### Maximum atomic spin moments of crystals that contain cobalt

The table below gives maximum atomic spin moments for 9 crystals that contain cobalt, calculated with LDA using FLEUR MaX-R8.1. The structures used here are not relaxed with the same method. They were relaxed earlier with r2SCAN. The column with the mean atomic mass was not calculated. It is simply worked out from the chemical formula.

| crystal | max. spin moment of an atom (μB) | mean atomic mass (u) |
|---|---|---|
| AlFeCo2 (Heusler) | 2.6 | 50.2 |
| TlCoF3 (P4/mmm) | 2.6 | 64.1 |
| MgCoO2 (R-3m) | 2.5 | 28.8 |
| CoNiPt2 (P3m1) | 1.9 | 126.9 |
| Co7Ni2 (P-31m) | 1.7 | 58.9 |
| NbCo2Ir (Heusler) | 0.9 | 100.7 |
| CoNiMo2 (P3m1) | 0.7 | 77.4 |
| Al5CoNi3Cu (P4mm) | 0.1 | 43.3 |
| Al6Co3PtRu2 (P4/mmm) | 0.0 | 61.3 |

Knowing the maximum atomic spin moment of a crystal in this table tells you little about its mean atomic mass.